# Outward shift of the neighbours, defect formation energy and maximum shift of a host atom of germanium vacancies

This entry gives outward shift of the neighbours, defect formation energy and maximum shift of a host atom for 11 germanium vacancies. The values come from PET-OMAD-S calculations in UPET.

| crystal | crystal structure | defect | mean outward shift of neighbours (Å) | defect formation energy (eV) | max. shift of a host atom (Å) |
|---|---|---|---|---|---|
| Ge4TeSe3 | R3m | Ge vacancy (3-fold site), cell of 31 atoms | 0.1 | 0.14 | 0.13 |
| LiPd2Ge | Heusler | Ge vacancy, cell of 31 atoms | 0.0 | 2.25 | 0.04 |
| Pt2SiGe | Pmc2_1 | Ge vacancy, cell of 31 atoms | -0.1 | 1.30 | 0.17 |
| Si11Ge5 | Pm | Ge vacancy (site 2 of 5), cell of 31 atoms | -0.2 | 2.69 | 0.42 |
| Si5Ge2SnC4 | Cm | Ge vacancy (next to 4 Si), cell of 23 atoms | -0.3 | 0.52 | 0.70 |
| SiGe7 | Cm | Ge vacancy (site 5 of 7), cell of 31 atoms | -0.3 | 2.27 | 0.64 |
| Ge2Sn3C | P3m1 | Ge vacancy (site 2 of 2), cell of 23 atoms | -0.4 | 0.77 | 0.44 |
| SrGe2 | CdI2 type | Ge vacancy, cell of 26 atoms | -0.4 | 0.99 | 0.44 |
| Ge3C | P3m1 | Ge vacancy (site 2 of 6), cell of 31 atoms | -0.4 | -0.43 | 0.52 |
| SiGe3 | C2/m | Ge vacancy (next to 3 Ge and 1 Si), cell of 31 atoms | -0.4 | 2.47 | 0.57 |
| SiGe2Sn3 | P3m1 | Ge vacancy (next to 1 Ge and 3 Si), cell of 23 atoms | -0.6 | 1.33 | 2.00 |

In this table, outward shift of the neighbours and defect formation energy show no clear relation. The Ge vacancy in Si11Ge5 has the highest defect formation energy in the table, 2.69 eV. The Ge vacancy in Ge3C has the lowest defect formation energy, -0.43 eV.

Defect energies are for neutral defects, with atoms exchanged with the pure elements.